# Table of minimum direct gap, ionisation energy and electron affinity for films that contain aluminium

This update covers 10 films that contain aluminium, with the minimum direct gap, ionisation energy and electron affinity of each calculated with LDA in SIESTA 5.4.2. For the geometry, we relied on structures relaxed earlier with PBE.

<table>
<tr><th>crystal</th><th>crystal structure</th><th>film</th><th>minimum direct gap (eV)</th><th>ionisation energy (eV)</th><th>electron affinity (eV)</th></tr>
<tr><td>ScAlN2(11-20)</td><td>P3m1</td><td>6.7 Å</td><td>2.4</td><td>4.5</td><td>2.2</td></tr>
<tr><td>GaAlN2(11-20)</td><td>P3m1</td><td>9.5 Å</td><td>2.3</td><td>6.0</td><td>3.8</td></tr>
<tr><td>Sc4AlN5(110)</td><td>I4/mmm</td><td>4.5 Å</td><td>0.7</td><td>3.6</td><td>2.9</td></tr>
<tr><td>InAlN2(11-20)</td><td>P3m1</td><td>6.7 Å</td><td>1.2</td><td>5.6</td><td>4.5</td></tr>
<tr><td>HfAl2PbO6(11-20)</td><td>P-3m1</td><td>3.5 Å</td><td>2.7</td><td>5.6</td><td>2.9</td></tr>
<tr><td>AlIn2N3(100)</td><td>Cmc2_1</td><td>10.3 Å</td><td>0.8</td><td>5.4</td><td>4.5</td></tr>
<tr><td>Al3GaSb4(11-20)</td><td>R3m</td><td>8.8 Å</td><td>1.2</td><td>4.9</td><td>4.1</td></tr>
<tr><td>AlAs(110)</td><td>zinc blende</td><td>6.1 Å</td><td>0.5</td><td>5.4</td><td>5.1</td></tr>
<tr><td>AlGaAsN(11-20)</td><td>R3m</td><td>7.1 Å</td><td>0.8</td><td>5.0</td><td>4.2</td></tr>
<tr><td>AlBN2(11-20)</td><td>R3m</td><td>5.7 Å</td><td>2.8</td><td>5.6</td><td>2.9</td></tr>
</table>

On the whole, the electron affinity goes down as the minimum direct gap goes up, although some crystals may not fit the trend. The trend does not hold for InAlN2(11-20) compared with Sc4AlN5(110). With 1.2 eV against 0.7 eV, InAlN2(11-20) has the larger minimum direct gap, but its electron affinity of 4.5 eV is larger than that of Sc4AlN5(110), which is 2.9 eV. Likewise, AlBN2(11-20) has a larger minimum direct gap than ScAlN2(11-20) (2.8 eV and 2.4 eV), while its electron affinity is larger, with 2.9 eV for AlBN2(11-20) and 2.2 eV for ScAlN2(11-20). The minimum direct gap is largest for AlBN2(11-20) and smallest for AlAs(110), with values of 2.8 eV and 0.5 eV.